# Mean nearest-neighbour distance and surface energy of films with (100) faces that contain oxygen

The table lists the mean nearest-neighbour distance and surface energy of 9 films with (100) faces that contain oxygen, calculated with SevenNet-0+D3(BJ) in SevenNet.

```
crystal         crystal structure    film  mean nearest-neighbour distance (Å)  surface energy (J/m²)
AlInO3(100)                  C2/m   6.3 Å                                1.863                  0.623
Ca4SbAsO(100)                I4mm   4.6 Å                                2.543                  0.877
SnO2(100)                I4_1/amd   8.0 Å                                2.025                  1.081
SrTiO3(100)                I4/mcm   5.6 Å                                1.970                  1.117
NbPO5(100)                 P4/nmm   6.5 Å                                1.621                  1.141
MgZn2O3(100)               Cmc2_1  14.6 Å                                1.957                  1.238
Sr2ZrTiO6(100)               I4/m  11.2 Å                                2.062                  1.281
Sr2HfSnO6(100)               I4/m   8.7 Å                                2.122                  1.425
ZrHfO4(100)                  P2_1   5.0 Å                                2.015                  1.632
```

At 2.543 Å, the mean nearest-neighbour distance of Ca4SbAsO(100) is the largest in the table. At 1.621 Å, that of NbPO5(100) is the smallest. No clear trend connects surface energy with mean nearest-neighbour distance in this table.